For 21 crystals of space group P4/mmm, the mean nearest-neighbour distance and formation energy given below were computed with GPAW 26.7.0 at the WC level. The mean atomic mass is fixed by the chemical formula and therefore does not depend on the calculations.

```
crystal     mean nearest-neighbour distance (Å)  formation energy (eV/atom)  mean atomic mass (u)
AuSn                                      3.027                      −0.073                157.84
HfTaGe2                                   2.643                      −0.286                126.17
Al2PtIr                                   2.622                      −0.927                110.32
TiRh2W                                    2.717                      −0.420                109.38
TaCo2Ru                                   2.613                      −0.236                 99.97
Zr2NiAg                                   2.796                      −0.215                 87.25
Co2RuMo                                   2.574                      −0.027                 78.72
AlInAs2                                   2.733                      −0.105                 72.91
LiInSe                                    2.647                      −0.486                 66.91
MgZr2Ti                                   2.981                      −0.003                 63.66
TiTaC2                                    2.185                      −0.853                 63.21
CsZn4AsN2                                 2.309                       0.055                 62.17
Al2SbP                                    2.699                      −0.034                 51.67
LiInS                                     2.523                      −0.584                 51.27
SrCdF4                                    2.383                      −3.013                 46.00
LiInO                                     2.157                      −1.143                 45.92
Al8CoCuRu2                                2.466                      −0.393                 45.04
SrCa2PN                                   2.574                      −1.003                 42.55
Mg2ZnCdO4                                 2.198                      −1.896                 36.30
ScGaN2                                    2.184                      −1.033                 35.67
SrCaF4                                    2.398                      −3.921                 33.95
```

The mean nearest-neighbour distance ranges from 2.157 Å for LiInO to 3.027 Å for AuSn. The mean atomic mass generally follows the mean nearest-neighbour distance, being higher in crystals whose mean nearest-neighbour distance is larger. A counterexample is given by MgZr2Ti and Al2PtIr. With a mean nearest-neighbour distance of 2.981 Å, MgZr2Ti exceeds Al2PtIr (2.622 Å) in this respect, but its mean atomic mass, 63.66 u, is lower than the 110.32 u found for Al2PtIr. Descending one group of the periodic table, as in LiInO 2.157 Å, LiInS 2.523 Å, LiInSe 2.647 Å, the mean nearest-neighbour distance rises monotonically. TiRh2W and Al2SbP are almost identical in mean nearest-neighbour distance, with 2.717 Å and 2.699 Å, but differ markedly in mean atomic mass: 109.38 u against 51.67 u.